This table covers 16 crystals that contain arsenic. The columns give mean nearest-neighbour distance, formation energy and density, calculated with PET-MAD-S 1.6 in UPET. The mean atomic mass comes from the formula, not from the calculations.

| crystal | structure | mean nearest-neighbour distance (Å) | formation energy (eV/atom) | density (g/cm³) | mean atomic mass (u) |
|---|---|---|---|---|---|
| Ta2Nb2AsP3 | Cm | 2.54 | -0.9737 | 9.14 | 89.4 |
| MoAs | P6_3/mmc | 2.55 | -0.2439 | 8.74 | 85.4 |
| Sn3As4 | Fd-3m | 2.70 | 0.1210 | 5.77 | 93.7 |
| In6Sb2As2PN | Cm | 2.50 | -0.1643 | 5.73 | 93.9 |
| GaInAs2 | R3m | 2.50 | -0.3830 | 5.41 | 83.6 |
| In8SbAsP6 | Cm | 2.57 | -0.3365 | 4.99 | 81.3 |
| AlGa2As2N | P3m1 | 2.20 | -0.3581 | 4.96 | 55.0 |
| AlGa4As5 | Imm2 | 2.45 | -0.4772 | 4.95 | 68.0 |
| Zn2Ge2SbAsP2 | P1 | 2.40 | -0.1888 | 4.93 | 66.8 |
| Y4As2Se3 | P-6m2 | 2.84 | -1.6814 | 4.89 | 82.5 |
| Al2In2BAs5 | R3m | 2.38 | -0.2252 | 4.80 | 66.9 |
| Al2Ga2InAs5 | Cm | 2.47 | -0.4905 | 4.75 | 68.3 |
| Al4SbAs3 | P-43m | 2.50 | -0.4950 | 3.85 | 56.8 |
| Al4As2PN | R3m | 2.22 | -0.5859 | 3.32 | 37.8 |
| Ca12AsP3N4 | Pm | 2.51 | -1.2606 | 2.80 | 35.2 |
| Al7AsP6 | R3m | 2.38 | -0.7165 | 2.56 | 32.1 |

The density is highest for Ta2Nb2AsP3 (9.14 g/cm³) and lowest for Al7AsP6 (2.56 g/cm³). Where the mean atomic mass is higher, the density is mostly higher too. Compare Al2Ga2InAs5 and AlGa2As2N. For Al2Ga2InAs5, the mean atomic mass is 68.3 u, for AlGa2As2N it is 55.0 u. So the mean atomic mass of Al2Ga2InAs5 is higher. But the density of Al2Ga2InAs5, 4.75 g/cm³, is lower than that of AlGa2As2N, 4.96 g/cm³. The atoms of Al2Ga2InAs5 are heavier than those of AlGa2As2N. Yet Al2Ga2InAs5 is less dense. The reason is volume. The volume per atom is 23.9 Å³ for Al2Ga2InAs5 and 18.4 Å³ for AlGa2As2N. Density equals mean atomic mass divided by volume per atom.